Band gap, electron affinity and ionisation energy across films that contain sulfur

The table below lists the band gap, electron affinity and ionisation energy of 14 films that contain sulfur, all calculated with HSE06@PBE in GPAW. Structural relaxation was done separately, with PBEsol, before any of these values were calculated.

```
crystal         crystal structure    film  band gap (eV)  electron affinity (eV)  ionisation energy (eV)
KInS2(110)                  I-42d   5.1 Å          3.804                   2.063                     5.9
ZnS(11-20)               wurtzite  11.3 Å          3.787                   3.164                     7.0
Y2SO2(11-20)                P-3m1   7.5 Å          3.762                   1.537                     5.3
MgCdS2(11-20)                P3m1   6.1 Å          3.566                   3.321                     6.9
CaMgS2(11-20)                R-3m   7.7 Å          3.309                   2.158                     5.5
LiGaS2(110)                Pna2_1  10.1 Å          2.982                   3.003                     6.0
Ag3PS4(100)                Pmn2_1   3.8 Å          2.947                   3.098                     6.0
LaSO(110)                    Cmce  10.7 Å          2.825                   1.236                     4.1
Sr2MgB2S6(100)               C2/m   9.7 Å          2.711                   2.401                     5.1
Mg2ZnS3(11-20)              P-3m1   7.3 Å          2.663                   3.335                     6.0
CdPbSeS(11-20)                R3m   4.0 Å          2.461                   3.167                     5.6
BaSeS3(100)                P2_1/m  21.7 Å          1.882                   3.385                     5.3
GeSnS2(010)                    Cm   3.9 Å          1.781                   3.562                     5.3
AgBi2S3Br(010)             P2_1/m   6.0 Å          1.737                   4.492                     6.2
```

At the top end for electron affinity is AgBi2S3Br(010) with 4.492 eV. At the bottom is LaSO(110) with 1.236 eV. Going up in band gap, the electron affinity mostly goes down: a larger band gap tends to come with a smaller electron affinity.

ZnS(11-20) doesn't fit that tendency. Its band gap is larger than that of LaSO(110) (3.787 eV against 2.825 eV), yet its electron affinity is larger (3.164 eV against 1.236 eV). ZnS(11-20) and Y2SO2(11-20) have nearly the same band gap (3.787 eV and 3.762 eV), but clearly different values of electron affinity: 3.164 eV and 1.537 eV.